Below are the longitudinal speed of sound, volume per atom and bulk modulus of 7 crystals of space group Cm that contain phosphorus. All values were calculated at the PET-OMAD-S level with UPET 0.3.1.

| crystal | longitudinal speed of sound (km/s) | volume per atom (Å³) | bulk modulus (GPa) |
|---|---|---|---|
| Ga4SbAs2P | 4.6 | 23.353 | 61.81 |
| Al4SbAs2P | 5.5 | 23.649 | 65.17 |
| In4SbAs2P | 3.9 | 28.973 | 51.60 |
| AlGaIn4AsP5 | 5.0 | 24.022 | 67.65 |
| GaB4P5 | 9.0 | 12.929 | 141.19 |
| Al5BP6 | 7.9 | 18.830 | 88.98 |
| Al5As3P2 | 6.2 | 21.861 | 73.72 |

The bulk modulus and the longitudinal speed of sound broadly rise together. Crystals with a higher bulk modulus mostly also have a higher longitudinal speed of sound. An exception is AlGaIn4AsP5: its bulk modulus (67.65 GPa) is higher than that of Al4SbAs2P (65.17 GPa), yet its longitudinal speed of sound (5.0 km/s) is lower than that of Al4SbAs2P (5.5 km/s). The highest longitudinal speed of sound in the table belongs to GaB4P5 (9.0 km/s), and the lowest to In4SbAs2P (3.9 km/s). Along Al4SbAs2P 5.5 km/s, Ga4SbAs2P 4.6 km/s, In4SbAs2P 3.9 km/s, where a single element moves down its group, each step gives a smaller longitudinal speed of sound. For the 3 crystals that contain antimony, the longitudinal speed of sound averages 4.7 km/s. The remaining crystals average 7.0 km/s.